The 12 crystals of space group P-6m2 that contain carbon in the table come with their shear modulus and c-axis Drude plasma energy. These are PBEsol results from VASP. The mean atomic mass is not a calculated result. It follows from the formula.

```
crystal   shear modulus (GPa)  mean atomic mass (u)  c-axis Drude plasma energy (eV)
ZrVC2                    73.0                    42                            4.958
AlMoC2                   91.1                    37                            6.969
TaVC2                   147.2                    64                            6.725
NbVC2                   147.6                    42                            6.667
TiNb2CN2                168.2                    46                            3.757
TiV2CN2                 198.8                    32                            2.433
Nb2WCN2                 207.7                    68                            1.108
TiMo2CN2                237.3                    47                            1.434
NbMo2CN2                244.1                    54                            3.853
TaMo2CN2                245.6                    69                            4.378
TaW2CN2                 253.8                    98                            4.740
TiW2CN2                 269.9                    76                            1.318
```

The shear modulus ranges from 73.0 GPa for ZrVC2 to 269.9 GPa for TiW2CN2. Crystals with a higher mean atomic mass mostly have a higher shear modulus as well.

An example against the trend: TaVC2 has a mean atomic mass of 64 u, TiV2CN2 one of 32 u. The shear modulus of TaVC2 is 147.2 GPa, which is lower than 198.8 GPa for TiV2CN2. The mean shear modulus is 228.2 GPa for the 8 crystals that contain nitrogen. It is 114.7 GPa for all other entries.